Calculations with PBEsol in Quantum ESPRESSO 7.5 supplied the maximum shift of a host atom and outward shift of the neighbours shown below for 11 nitrogen vacancies.

\begin{tabular}{lrrrr}
\hline
crystal & crystal structure & defect & max. shift of a host atom (Å) & mean outward shift of neighbours (Å) \\
\hline
Ti2BrN2F & – & N vacancy (site 2 of 2), sheet, cell of 23 atoms & 0.109 & 0.103 \\
YSc2InN4 & P2/m & N vacancy (next to 2 In, 3 Sc and 1 Y), cell of 31 atoms & 0.138 & 0.055 \\
Zr4N3 & R3m & N vacancy (site 3 of 3), cell of 27 atoms & 0.082 & 0.039 \\
HfTiN2 & P4/mmm & N vacancy (next to 4 Hf and 2 Ti), cell of 31 atoms & 0.064 & 0.036 \\
Hf4N3 & R3m & N vacancy (site 1 of 3), cell of 27 atoms & 0.064 & 0.027 \\
CrMoN2 & P3m1 & N vacancy (site 1 of 4), cell of 31 atoms & 0.163 & 0.018 \\
Ti3AlN4 & P-43m & N vacancy, cell of 31 atoms & 0.141 & 0.008 \\
YIn2N3 & P-3m1 & N vacancy (next to 6 In), cell of 23 atoms & 0.010 & -0.001 \\
ScInN2 & I4\_1/amd & N vacancy, cell of 31 atoms & 0.209 & -0.009 \\
Ga3InN4 & P3m1 & N vacancy (site 1 of 4), cell of 31 atoms & 0.140 & -0.031 \\
GaN & zinc blende & N vacancy, cell of 31 atoms & 0.048 & -0.048 \\
\hline
\end{tabular}

No consistent connection between the outward shift of the neighbours and the maximum shift of a host atom can be seen among these crystals. At one end of the range stands the N vacancy in Ti2BrN2F, with an outward shift of the neighbours of 0.103 Å. At the other stands the N vacancy in GaN, with −0.048 Å. Crystals that contain titanium, 3 in number, show a mean outward shift of the neighbours of 0.049 Å, compared with 0.006 Å for the rest.